Results for point defects in crystals that contain sulfur: gap between filled and empty levels and maximum atomic spin moment

This table contains calculated values of gap between filled and empty levels and maximum atomic spin moment for 6 point defects in crystals that contain sulfur. The calculations used r2SCAN+rVV10 and were carried out in VASP. Atomic positions and cell parameters were taken from a preceding PBE+D3(BJ) relaxation.

| crystal | crystal structure | defect | gap between filled and empty levels (eV) | max. spin moment of an atom (μB) |
|---|---|---|---|---|
| WMoSeS3 | Cm | Mo vacancy, cell of 35 atoms | 0.000 | 0.01 |
| AlPS4 | P222 | P vacancy (site 2 of 2), cell of 23 atoms | 0.093 | 0.12 |
| AlPSe2S2 | P-4 | P vacancy, cell of 23 atoms | 0.000 | 0.13 |
| Sn4SeS7 | Pm | 7.14% P | 0.064 | 0.24 |
| SbSI | Pnma | Te-doped, cell of 24 atoms | 0.252 | 0.41 |
| PtSnS4 | P2/m | Nb-doped, cell of 24 atoms | 0.178 | 0.67 |

In general, where the maximum atomic spin moment is larger, the gap between filled and empty levels is larger too. The P vacancy in AlPSe2S2 and the P vacancy in AlPS4 deviate from this tendency. The P vacancy in AlPSe2S2 has the larger maximum atomic spin moment of the two (0.13 μB against 0.12 μB), yet its gap between filled and empty levels is smaller than that of the P vacancy in AlPS4 (0.000 eV against 0.093 eV).